## Calculated defect formation energy and outward shift of the neighbours of point defects in crystals that contain barium

Below are calculated values of defect formation energy and outward shift of the neighbours for 7 point defects in crystals that contain barium. The calculations used MACE-MPA-0 in MACE 0.3.16.

```json
[
  {"crystal": "BaCu4As2", "crystal structure": "R-3m", "defect": "As vacancy, cell of 27 atoms", "defect formation energy (eV)": 1.6, "mean outward shift of neighbours (Å)": -0.2},
  {"crystal": "BaLi4P2", "crystal structure": "I4_1/amd", "defect": "Ba vacancy, cell of 27 atoms", "defect formation energy (eV)": 3.5, "mean outward shift of neighbours (Å)": -0.1},
  {"crystal": "Ba2TiPbO6", "crystal structure": "P4mm", "defect": "Pb-on-Ba antisite, cell of 40 atoms", "defect formation energy (eV)": 3.7, "mean outward shift of neighbours (Å)": 0.0},
  {"crystal": "BaZr2PbO6", "crystal structure": "Amm2", "defect": "O vacancy (site 3 of 4), cell of 29 atoms", "defect formation energy (eV)": 5.1, "mean outward shift of neighbours (Å)": 0.1},
  {"crystal": "Ba2NaOsO6", "crystal structure": "Fm-3m", "defect": "Ba vacancy, cell of 29 atoms", "defect formation energy (eV)": 6.0, "mean outward shift of neighbours (Å)": 0.1},
  {"crystal": "BaZrO3", "crystal structure": "Cmmm", "defect": "Ba vacancy, +0.8% biaxial strain in the (110) plane, cell of 29 atoms", "defect formation energy (eV)": 7.8, "mean outward shift of neighbours (Å)": 0.1},
  {"crystal": "Ba3ZrHf2O9", "crystal structure": "P4/mmm", "defect": "Ba vacancy (site 1 of 2), cell of 29 atoms", "defect formation energy (eV)": 8.0, "mean outward shift of neighbours (Å)": 0.1}
]
```

The defect formation energy is highest for the Ba vacancy in Ba3ZrHf2O9, with 8.0 eV. It is lowest for the As vacancy in BaCu4As2, with 1.6 eV. In this table, the defect formation energy tends to be higher where the outward shift of the neighbours is larger. The mean defect formation energy is 7.0 eV for the 3 crystals that contain zirconium. It is 3.7 eV for the remaining ones. Defect energies refer to neutral defects. The reference for added or removed atoms is the pure elements.